For 11 crystals with the zinc-blende structure, the elastic constant C12, Young's modulus and mean nearest-neighbour distance were calculated with PBE, using ABINIT 10.8.3, and are collected in the table that follows.

| crystal | C12 (GPa) | Young's modulus (GPa) | mean nearest-neighbour distance (Å) |
|---|---|---|---|
| GaSb | 31 | 70.02 | 2.6932 |
| CuI | 34 | 40.09 | 2.6341 |
| HgSe | 38 | 37.10 | 2.7123 |
| MgSe | 38 | 42.07 | 2.5969 |
| CdSe | 39 | 40.72 | 2.6842 |
| BeSe | 49 | 129.74 | 2.2426 |
| BP | 72 | 365.06 | 1.9705 |
| HgO | 79 | 12.83 | 2.2947 |
| SnC | 85 | 208.15 | 2.2039 |
| ZrC | 131 | 100.00 | 2.2046 |
| AlN | 149 | 300.81 | 1.9066 |

The largest mean nearest-neighbour distance in the table belongs to HgSe (2.7123 Å), the smallest to AlN (1.9066 Å). On the whole, crystals with a higher elastic constant C12 have a smaller mean nearest-neighbour distance. One exception is ZrC. Its elastic constant C12 of 131 GPa exceeds the 72 GPa of BP, while its mean nearest-neighbour distance, at 2.2046 Å, is larger than that of BP, at 1.9705 Å.